### Computed density, static permittivity, elastic constant C13 and longitudinal speed of sound in crystals of space group I-42m that contain sulfur

Here you find 11 crystals of space group I-42m that contain sulfur with their density, static permittivity, elastic constant C13 and longitudinal speed of sound, all calculated with PBEsol using VASP.

| crystal | density (g/cm³) | static relative permittivity | C13 (GPa) | longitudinal speed of sound (km/s) |
|---|---|---|---|---|
| Li2ZnSnS4 | 3.262 | 8.18 | 33.4 | 4.63 |
| RbAg2PS4 | 4.265 | 9.59 | 34.3 | 3.89 |
| Zn2AlCuS4 | 3.887 | 8.95 | 70.5 | 5.81 |
| Mg2ZnHgS4 | 4.125 | 9.52 | 54.7 | 4.69 |
| LiAg2PS4 | 3.860 | 9.09 | 47.5 | 4.27 |
| Mg2AlAgS4 | 2.997 | 7.39 | 57.1 | 5.51 |
| ScGaAg2S4 | 4.319 | 10.00 | 61.6 | 4.42 |
| Zn2AlAgS4 | 4.098 | 8.87 | 66.0 | 5.28 |
| Be2InCuS4 | 3.903 | 9.63 | 70.1 | 5.99 |
| Zn2GaCuS4 | 4.340 | 9.84 | 68.4 | 5.50 |
| Be2GaCuS4 | 3.593 | 8.97 | 71.9 | 6.64 |

Of all entries, Zn2GaCuS4 has the highest density, at 4.340 g/cm³, and Mg2AlAgS4 the lowest, at 2.997 g/cm³. A higher density tends to come with a higher static permittivity here, although the pattern is not strict. Compare Zn2AlAgS4 with LiAg2PS4: with density values of 4.098 g/cm³ and 3.860 g/cm³, the density of Zn2AlAgS4 is higher. Its static permittivity, however, is lower, at 8.87 against 9.09. Keep in mind that these calculations say nothing about whether each crystal can actually be made. Some are known only on paper.